Calculated work function and density of states near the Fermi level for films with (110) faces that contain copper

This file covers 17 films with (110) faces that contain copper. Their work function and density of states near the Fermi level are results of calculations with PBE in GPAW, not measured values. Prior to these calculations, all structures had been relaxed using PBEsol.

```
crystal          crystal structure                     film  work function (eV)  DOS within 0.2 eV of the Fermi level (states/eV per atom)
ScZrCu2(110)                P4/mmm                    6.8 Å               3.594                                                        1.2
ScHfCu2(110)                P4/mmm                    6.8 Å               3.724                                                        1.2
Zr4CuAuPt2(110)                  –   9 Å, Au at the surface               3.746                                                        0.9
LiZr4CuPt2(110)                  –   9 Å, Li at the surface               3.803                                                        1.3
HfCu(110)                CsCl type                    4.5 Å               3.905                                                        1.5
CuSn4(110)                    Ccce                   11.1 Å               4.028                                                        0.5
Cu(110)                        fcc                   11.3 Å               4.031                                                        0.3
ScInCu2(110)               Heusler                    6.7 Å               4.072                                                        0.6
TiAlCuIr(110)                    –   8 Å, Ti at the surface               4.165                                                        0.6
Al2CuAg(110)                  P4mm                    9.9 Å               4.367                                                        0.4
AlGa2InCu2(110)                  –   8 Å, In at the surface               4.389                                                        0.4
Al2Cu(110)                       –  12 Å, Al at the surface               4.411                                                        0.3
AlGa2Cu2Si(110)                  –   8 Å, Si at the surface               4.653                                                        0.4
Al2CuRu(110)                P4/mmm                    4.3 Å               4.682                                                        0.6
AlGaCuIr(110)                    –   8 Å, Ga at the surface               4.702                                                        0.4
Al2NiCu(110)                P4/mmm                    8.2 Å               4.704                                                        0.4
Al4Cu3Pt2(110)                   –  12 Å, Pt at the surface               4.713                                                        0.3
```

Values of the work function lie between 3.594 eV, for ScZrCu2(110), and 4.713 eV, for Al4Cu3Pt2(110). A larger work function goes, for most of the crystals, with a lower density of states near the Fermi level. The tendency does not hold for Al2CuRu(110) and Cu(110). Although the work function of Al2CuRu(110) is larger (4.682 eV compared with 4.031 eV), its density of states near the Fermi level, 0.6 states/eV per atom, is higher than that of Cu(110), 0.3 states/eV per atom. Averaged over the 9 crystals that contain aluminium, the work function is 4.532 eV, while the remaining crystals average 3.863 eV.